**Comparing minimum direct gap and ionisation energy across sheets that contain bromine**

The table below lists the minimum direct gap and ionisation energy of 12 sheets that contain bromine, all calculated with LDA in GPAW. We did not relax the structures in this step. They had already been relaxed with PBE+D3(BJ).

| crystal | form | minimum direct gap (eV) | ionisation energy (eV) |
|---|---|---|---|
| Nb3Br8 | 2 layers | 0.23 | 4.763 |
| PtPBr | 3 layers | 1.31 | 5.354 |
| NbIBrO | single layer | 0.70 | 5.406 |
| AuBr | 5 layers | 1.39 | 5.518 |
| NbInP2Br2 | single layer | 0.68 | 6.039 |
| GaAgBr4 | 2 layers | 1.07 | 6.221 |
| AgSbBr4 | 2 layers | 1.27 | 6.241 |
| LiInI2Br2 | single layer | 1.60 | 6.650 |
| BiBr3 | 2 layers | 2.70 | 6.982 |
| InBr3 | single layer | 2.82 | 7.097 |
| MgZnBr4 | single layer | 3.62 | 7.396 |
| YBr3 | 3 layers | 3.50 | 7.443 |

MgZnBr4 comes out with the largest minimum direct gap in the table, 3.62 eV, while Nb3Br8 has the smallest, 0.23 eV. Most of the time, the crystals whose ionisation energy is higher are also the ones whose minimum direct gap is larger. This does not hold for NbInP2Br2 and PtPBr, though: the ionisation energy of NbInP2Br2 is higher (6.039 eV compared with 5.354 eV), yet its minimum direct gap is smaller than that of PtPBr (0.68 eV compared with 1.31 eV). We split the table into the 3 crystals that contain niobium and the others. The mean minimum direct gap is 0.54 eV for the first group and 2.14 eV for the second.